Films with (010) faces that contain oxygen: electron affinity, ionisation energy and minimum direct gap

Below are 9 films with (010) faces that contain oxygen. For each one the table gives the electron affinity, ionisation energy and minimum direct gap, as calculated with PBEsol in GPAW. For the record, r2SCAN was used to relax the crystal structures before these values were calculated.

```
crystal         crystal structure    film  electron affinity (eV)  ionisation energy (eV)  minimum direct gap (eV)
TiO2(010)                    Pbca   4.6 Å                   4.862                     8.1                    3.279
NaMoO3F(010)               P2_1/m   3.7 Å                   4.335                     7.9                    3.590
TiSiO4(010)                  Cmmm   6.3 Å                   6.390                     7.7                    1.298
ZnWO4(010)                   P2/c  11.4 Å                   4.332                     7.2                    2.920
ZrHfTi2O8(010)               Imm2  10.1 Å                   5.302                     7.1                    1.824
HfTiO4(010)              P2_12_12   7.6 Å                   4.024                     6.5                    2.506
PbSO3(010)                 P2_1/m   5.3 Å                   2.603                     5.9                    3.282
Ta2O5(010)                   Cmmm   6.5 Å                   4.012                     5.7                    2.651
Na3BiO4(010)                 P2/c  13.4 Å                   3.731                     4.7                    1.006
```

At the top end of the electron affinity range sits TiSiO4(010) with 6.390 eV, and at the bottom end sits PbSO3(010) with 2.603 eV. On the whole, ionisation energy and electron affinity go together here: where the ionisation energy is higher, the electron affinity is usually larger too. Exceptions exist. Take TiO2(010): its ionisation energy, 8.1 eV, is higher than that of TiSiO4(010), 7.7 eV. Yet its electron affinity, 4.862 eV, is smaller than that of TiSiO4(010), 6.390 eV.